### Calculated minimum direct gap, mean nearest-neighbour distance and density of crystals of space group R-3m

This table lists 11 crystals of space group R-3m together with their minimum direct gap, mean nearest-neighbour distance and density, each computed with LDA as implemented in CP2K.

| crystal | minimum direct gap (eV) | mean nearest-neighbour distance (Å) | density (g/cm³) |
|---|---|---|---|
| Ge2Pb3Te5 | 0.503 | 3.05 | 7.95 |
| MgCdSe2 | 0.522 | 2.75 | 5.78 |
| Mg2AsBr | 0.568 | 2.72 | 3.81 |
| NaInSe2 | 1.143 | 2.80 | 5.31 |
| MgCdS2 | 1.250 | 2.63 | 4.51 |
| B | 1.784 | 1.71 | 2.57 |
| NaLaTe2 | 1.945 | 3.19 | 5.31 |
| Ca2NCl | 2.257 | 2.52 | 3.00 |
| RbLaS2 | 2.449 | 2.98 | 4.14 |
| B6As | 2.720 | 1.77 | 3.71 |
| K2CdSe2O6 | 3.943 | 1.95 | 4.36 |

Of the crystals considered, Ge2Pb3Te5 has the highest density, at 7.95 g/cm³, whereas B has the lowest, at 2.57 g/cm³. A larger mean nearest-neighbour distance is, for the most part, accompanied by a higher density. One exception is Mg2AsBr relative to K2CdSe2O6. The mean nearest-neighbour distance is 2.72 Å for Mg2AsBr and 1.95 Å for K2CdSe2O6, but the density of Mg2AsBr, 3.81 g/cm³, is lower than the 4.36 g/cm³ of K2CdSe2O6. The tendency is broken too by RbLaS2 relative to MgCdSe2: despite the larger mean nearest-neighbour distance of RbLaS2 (2.98 Å, against 2.75 Å for MgCdSe2), the density of RbLaS2 (4.14 g/cm³) is lower than that of MgCdSe2 (5.78 g/cm³). The densities reported here may be slightly high, since LDA usually gives volumes somewhat smaller than measured.